Crystals of four elements: calculated Young's modulus, mean nearest-neighbour distance, bulk modulus and minimum optical phonon frequency

We computed the Young's modulus, mean nearest-neighbour distance, bulk modulus and minimum optical phonon frequency of 16 crystals of four elements with MACE-MPA-0 in MACE 0.3.16. The values are listed below.

| crystal | structure | Young's modulus (GPa) | mean nearest-neighbour distance (Å) | bulk modulus (GPa) | min. optical phonon at Γ (cm⁻¹) |
|---|---|---|---|---|---|
| Bi2Sb2Te3Se3 | Pm | 18.4 | 2.781 | 21.5 | 24.8 |
| LiInAgPd | F-43m | 52.3 | 2.812 | 77.3 | 102.2 |
| InCo4AuSe8 | F-43m | 72.3 | 2.437 | 79.8 | 48.0 |
| Si6GePb2C7 | P3m1 | 78.0 | 2.012 | 114.0 | 15.0 |
| BeGeAsP | R3m | 103.1 | 2.247 | 85.3 | 85.7 |
| CaTi2PbO6 | Pmm2 | 106.8 | 1.974 | 78.0 | 76.8 |
| IrMoTe2Se2 | P2/m | 110.5 | 2.573 | 95.7 | 56.2 |
| Ba2SnPbO6 | C2/m | 120.8 | 2.236 | 117.5 | 41.9 |
| RbLi6BiO6 | R-3m | 132.2 | 2.091 | 89.2 | 80.1 |
| GaInFe2O6 | P-3m1 | 133.8 | 2.024 | 143.9 | 65.9 |
| Li2NbBiO6 | R-3 | 171.6 | 2.019 | 118.7 | 118.7 |
| La2ScInO6 | P2_1/c | 175.3 | 2.178 | 149.6 | 82.6 |
| CrMoSiGe | P2_1 | 235.1 | 2.447 | 176.2 | 106.1 |
| Hf2TiWN4 | P2/m | 280.4 | 2.186 | 271.5 | −65.7 |
| Ta2V2CN3 | P3m1 | 353.2 | 2.108 | 262.3 | 67.0 |
| Hf2Ta3WC6 | Cm | 548.8 | 2.212 | 347.1 | 59.5 |

Looking down the table, one sees that the Young's modulus mostly follows the bulk modulus: crystals with a higher bulk modulus usually have a higher Young's modulus. The trend does not hold for Si6GePb2C7 and CaTi2PbO6. Although Si6GePb2C7 has the higher bulk modulus of the two (114.0 GPa against 78.0 GPa), its Young's modulus is lower than that of CaTi2PbO6 (78.0 GPa against 106.8 GPa). For the 3 crystals that contain carbon, the mean bulk modulus comes to 241.1 GPa. The other crystals give a mean of 115.7 GPa. Among the crystals in the table, Hf2Ta3WC6 has the highest bulk modulus (347.1 GPa) and Bi2Sb2Te3Se3 has the lowest bulk modulus (21.5 GPa). Readers new to phonon tables should keep in mind that a negative entry does not describe a real vibration. It stands for an imaginary frequency, and its presence shows that the structure is not stable in the form given.